Here we look at 14 crystals that contain ruthenium. Their density, formation energy and volume per atom were calculated with PBEsol in Quantum ESPRESSO and are given in the table. Note for the mean atomic mass: it comes from the formula alone, not from the calculations.

```
crystal	mean atomic mass (u)	density (g/cm³)	formation energy (eV/atom)	volume per atom (Å³)
V2MnRuO6 (R3)	35.4	5.969	-1.828	9.8
KLaRu2O6 (P4/mmm)	47.6	6.636	-1.803	11.9
Co3RuSi4 (R3)	48.8	7.218	-0.664	11.2
Ru3PbO8 (C2/m)	53.2	7.816	-1.023	11.3
NiRuSi (half-Heusler)	62.6	7.701	0.046	13.5
Ta2Ni3Ru2Si8 (R3m)	64.3	7.318	-0.349	14.6
Ru5Si4Ge (R-3m)	69.0	9.132	-0.623	12.6
LaYRu4Si4 (Cmmm)	74.4	7.368	-0.906	16.8
Ru2P (P-62m)	77.7	9.964	-0.411	12.9
ZnNiRu2 (P4/mmm)	81.6	10.741	0.205	12.6
Ru4GeP (P4mm)	84.6	10.133	-0.120	13.9
Sc2TaNbFe2Ru2 (P4mm)	84.7	9.433	-0.369	14.9
CoRuSn8 (I-4c2)	111.0	8.243	-0.115	22.4
Ru2Os2GeSn3 (P1)	126.4	12.815	0.130	16.4
```

Of the crystals in the table, CoRuSn8 has the largest volume per atom, at 22.4 Å³, and V2MnRuO6 has the smallest volume per atom, at 9.8 Å³. On the whole, the mean atomic mass goes up with the volume per atom: where the volume per atom is larger, the mean atomic mass tends to be higher too. Not every pair fits. Ta2Ni3Ru2Si8 has a volume per atom of 14.6 Å³ and ZnNiRu2 one of 12.6 Å³, so the volume per atom of Ta2Ni3Ru2Si8 is larger, but the mean atomic mass of Ta2Ni3Ru2Si8 is lower: 64.3 u, compared with 81.6 u for ZnNiRu2. The tendency does not hold for LaYRu4Si4 and Ru4GeP either. The volume per atom is larger for LaYRu4Si4 (16.8 Å³) than for Ru4GeP (13.9 Å³), but the mean atomic mass of LaYRu4Si4 is lower, 74.4 u as opposed to 84.6 u. If we split the table, the 3 crystals that contain oxygen come to a mean volume per atom of 11.0 Å³, compared with 14.7 Å³ for the others.